Comparing shear modulus, minimum optical phonon frequency and volume per atom across crystals of three elements

This table covers 10 crystals of three elements. For each one it gives the shear modulus, minimum optical phonon frequency and volume per atom. We calculated these with SevenNet-l3i5, using SevenNet.

| crystal | structure | shear modulus (GPa) | min. optical phonon at Γ (cm⁻¹) | volume per atom (Å³) |
|---|---|---|---|---|
| HfSi3S8 | C2/m | 36.91 | −151.4 | 19.133 |
| Cu5Au3O4 | C2 | 5.40 | 14.7 | 14.464 |
| GaCu6Pb | Pmm2 | 22.81 | 52.5 | 14.347 |
| Al3SbAs2 | Cm | 26.42 | 55.6 | 26.063 |
| Y2ZnPt | P4/mmm | 22.28 | 67.9 | 22.395 |
| CoNiPt | P3m1 | 63.82 | 78.9 | 13.041 |
| FeCoSn2 | P2_1 | 34.85 | 92.8 | 16.235 |
| HfTi4N5 | C2/m | 136.46 | 123.4 | 10.056 |
| Fe2WB3 | C2/m | 112.75 | 126.6 | 8.933 |
| ZrWC | P3m1 | 73.48 | 135.8 | 14.590 |

Crystals with a higher shear modulus mostly have a higher minimum optical phonon frequency as well. This is a trend, not a strict rule. HfSi3S8 and Y2ZnPt go against this trend. The shear modulus of HfSi3S8 is higher (36.91 GPa against 22.28 GPa). But its minimum optical phonon frequency is lower (−151.4 cm⁻¹ against 67.9 cm⁻¹). In the table, a negative phonon frequency stands for an imaginary frequency. An imaginary frequency means that the structure is not stable in this form.